Band gaps for a set of crystals of space group C2

Calculated with RPBE in GPAW 26.7.0, the band gaps of 14 crystals of space group C2 are summarized in the following table. Prior to these calculations, all structures were relaxed with PBE. Unlike the other columns, the mean atomic mass is obtained from the formula rather than from the calculations.

| crystal | mean atomic mass (u) | band gap (eV) |
|---|---|---|
| TiSi3O8 | 21.7 | 4.2 |
| GeCO4 | 24.8 | 2.6 |
| Si2GeO6 | 25.0 | 4.7 |
| SiGeO4 | 27.5 | 4.0 |
| SnSiO4 | 35.1 | 2.6 |
| HfSi2O6 | 36.7 | 5.3 |
| Mg2WMoO8 | 38.0 | 3.3 |
| Li2TaNbO6 | 38.4 | 3.8 |
| TiVSi3Ge | 42.6 | 0.0 |
| TiMoBi2O8 | 57.5 | 1.6 |
| LaYTa2O8 | 59.8 | 4.1 |
| Co4SiGe7 | 64.4 | 0.0 |
| TaNbN2 | 75.5 | 0.0 |
| Si2Ge3Sn6Pb | 99.5 | 0.0 |

Averaged over the 10 crystals that contain oxygen, the band gap is 3.6 eV. The remaining ones average 0.0 eV. Crystals with a larger band gap tend to have a lower mean atomic mass. One departure from this trend involves LaYTa2O8 and GeCO4: although the band gap of LaYTa2O8 is larger (4.1 eV versus 2.6 eV), its mean atomic mass, 59.8 u, is higher than that of GeCO4, 24.8 u. Nor does the tendency hold for Li2TaNbO6 and SnSiO4. Here the band gap of Li2TaNbO6, 3.8 eV, is larger than the 2.6 eV of SnSiO4, but the corresponding mean atomic mass values are 38.4 u and 35.1 u, so the mean atomic mass of Li2TaNbO6 is higher.

It is common for band gaps from RPBE to come out smaller than measured ones.